Calculated values (LDA, VASP 6.6.1) of the lattice parameter b, volume per atom, effective electron mass and formation energy are listed for 10 crystals of space group P-1 that contain oxygen. The calculations say nothing about whether every one of these crystals can be made. Some have only been described on paper.

| crystal | b (Å) | volume per atom (Å³) | electron mass (mₑ) | formation energy (eV/atom) |
|---|---|---|---|---|
| HfGeSn2O8 | 5.5807 | 11.3 | 0.29 | −2.4920 |
| HfGe2SnO8 | 5.4432 | 10.6 | 0.30 | −2.4930 |
| HfSiGePbO8 | 5.4763 | 10.6 | 0.36 | −2.4586 |
| HfSiGeSnO8 | 5.4158 | 10.2 | 0.37 | −2.7005 |
| ZrHfSiGeO8 | 5.4503 | 10.4 | 0.44 | −3.1213 |
| Ca4HfSn3O12 | 5.6513 | 12.1 | 0.47 | −2.9684 |
| CsZnBAs2O8 | 7.8205 | 14.6 | 0.51 | −1.9461 |
| Ca4Hf3SnO12 | 5.6576 | 12.1 | 0.53 | −3.5466 |
| VCdBiO6 | 6.7872 | 12.9 | 1.02 | −1.7129 |
| VCdAsO6 | 6.6295 | 11.3 | 2.86 | −1.9274 |

CsZnBAs2O8 has the largest lattice parameter b in the table, 7.8205 Å, and HfSiGeSnO8 the smallest, 5.4158 Å. In most cases, the crystal with the larger volume per atom also has the larger lattice parameter b. Counterexample: Ca4HfSn3O12 and VCdAsO6. Volume per atom: 12.1 Å³ and 11.3 Å³. Lattice parameter b: 5.6513 Å and 6.6295 Å. So Ca4HfSn3O12 has the larger volume per atom and yet the smaller lattice parameter b. For the 7 crystals that contain hafnium, the lattice parameter b averages 5.5250 Å. For the remaining crystals it averages 7.0791 Å.